Crystals that contain copper: formation energy, density of states near the Fermi level and volume per atom

For 9 crystals that contain copper, I give the formation energy, density of states near the Fermi level and volume per atom below. These are calculated values, obtained with PBEsol as implemented in GPAW. The mean atomic mass is not a calculated result. It follows directly from the formula.

```
crystal,formation energy (eV/atom),DOS within 0.2 eV of the Fermi level (states/eV per atom),mean atomic mass (u),volume per atom (Å³)
Cu2AuSn (Ama2),-0.035,0.3,111,15.755
NiCu2Sn (P-6m2),0.296,0.6,76,15.456
Al2CuPt (P-6m2),-0.434,0.3,78,14.277
CuAgRhRu (F-43m),0.571,1.5,94,13.924
TiNbCu4 (Amm2),0.024,0.6,66,13.291
Cu5Sn (R32),0.001,0.3,73,13.047
TiNbCu6 (Pmm2),-0.019,0.5,65,12.764
Cu7Pd (Pmm2),-0.019,0.3,69,11.941
AlNiCu (Imm2),-0.352,0.5,50,11.779
```

Of all entries, Cu2AuSn shows the largest volume per atom, 15.755 Å³. At the other end is AlNiCu, with 11.779 Å³. The volume per atom and the mean atomic mass tend to rise together in this table. I note an exception in NiCu2Sn and CuAgRhRu. The volume per atom is 15.456 Å³ for NiCu2Sn and 13.924 Å³ for CuAgRhRu, and the mean atomic mass is 76 u and 94 u, so the mean atomic mass of NiCu2Sn is lower. The crystals that contain tin, 3 in number, average 14.753 Å³ in volume per atom, while the rest average 12.996 Å³.